## Table of maximum gap near the Fermi level, change in volume per atom and distance to the site's neighbours for point defects in crystals that contain lead

The following table contains calculated maximum gap near the Fermi level, change in volume per atom and distance to the site's neighbours for 6 point defects in crystals that contain lead. The calculations were done with PBEsol in SIESTA 5.4.2.

| crystal | crystal structure | defect | max. gap near the Fermi level (eV) | change in volume (%) | mean distance to neighbours (Å) |
|---|---|---|---|---|---|
| PbF2 | R-3m | 12.5% Bi, −3% biaxial strain in the (111) plane | 3.927 | 0.28 | 2.450 |
| K2Ge2Pb2O7 | P-3 | Ba-doped, cell of 39 atoms | 2.704 | -1.81 | 2.690 |
| Pb4SeS3 | P4/mmm | N-doped, cell of 32 atoms | 0.265 | -1.90 | 2.741 |
| CdPbS2 | Pmn2_1 | 25% Bi | 0.693 | -1.01 | 2.890 |
| MgPbSeS | Cm | 25% Cl, −1.6% biaxial strain in the (11-20) plane | 0.573 | 0.46 | 2.912 |
| Pb2TeS | R-3m | 14.3% As | 0.453 | -1.86 | 3.017 |

The maximum gap near the Fermi level ranges from 0.265 eV for N-doped Pb4SeS3 to 3.927 eV for PbF2 with 12.5% Bi. Looking at the maximum gaps near the Fermi level and distances to the site's neighbours together, a larger maximum gap near the Fermi level is mostly accompanied by a smaller distance to the site's neighbours. The tendency does not hold for MgPbSeS with 25% Cl and N-doped Pb4SeS3. The maximum gap near the Fermi level of MgPbSeS with 25% Cl is larger (0.573 eV, against 0.265 eV for N-doped Pb4SeS3). Its distance to the site's neighbours is larger (2.912 Å, against 2.741 Å).